### Elastic constant C33, transverse speed of sound and Young's modulus for crystals of space group I4/mmm

Listed below are 9 crystals of space group I4/mmm. For each, the elastic constant C33, transverse speed of sound and Young's modulus were calculated with MACE-MPA-0, using MACE.

```
crystal,C33 (GPa),transverse speed of sound (km/s),Young's modulus (GPa)
K5Sr2Bi3,16.93,1.5,20
MnFe2,121.03,2.8,164
Ti2AlCu,147.53,3.0,122
Hf3Nb2O10,542.09,3.3,259
TiNb4N5,449.62,3.8,286
Zr2VN3,398.73,4.1,286
NbP2,407.34,4.1,261
Ta2MoSi6,512.47,4.1,344
NbSi2,429.37,4.2,252
```

The largest value of the Young's modulus is 344 GPa, for Ta2MoSi6. The smallest is 20 GPa, for K5Sr2Bi3. The Young's modulus and the elastic constant C33 tend to rise together. Where the Young's modulus is higher, the elastic constant C33 is mostly higher too. Zr2VN3 and Hf3Nb2O10 form an exception. The Young's modulus of Zr2VN3 is 286 GPa, against 259 GPa for Hf3Nb2O10. The elastic constant C33 of Zr2VN3 is 398.73 GPa, which is lower than the 542.09 GPa of Hf3Nb2O10.